## Crystals of space group I-4m2 that contain lead, computed volume per atom and density

For 6 crystals of space group I-4m2 that contain lead, the volume per atom and density were calculated in SevenNet with SevenNet-l3i5. The results are tabulated here. Mean atomic mass: from the formula, not computed.

```
crystal    volume per atom (Å³)  density (g/cm³)  mean atomic mass (u)
SiPb                     25.568            7.641                 117.6
CdPbSeS                  25.471            7.019                 107.7
Ge4Pb                    27.327            6.049                  99.5
Zr2SiPbO8                12.909            5.850                  45.5
Cd2PbSe2S                31.970            5.385                 103.7
Si2Ge3Pb                 25.306            5.263                  80.2
```

The highest density belongs to SiPb, at 7.641 g/cm³. The lowest density belongs to Si2Ge3Pb, at 5.263 g/cm³. Where the density is higher, the mean atomic mass is usually higher too. Compare Ge4Pb and Cd2PbSe2S: density 6.049 g/cm³ against 5.385 g/cm³, mean atomic mass 99.5 u against 103.7 u. Despite the higher density, Ge4Pb has the lower mean atomic mass. Cd2PbSe2S is the less dense of the two although its atoms are heavier. The reason is the volume per atom: 31.970 Å³ for Cd2PbSe2S against 27.327 Å³ for Ge4Pb.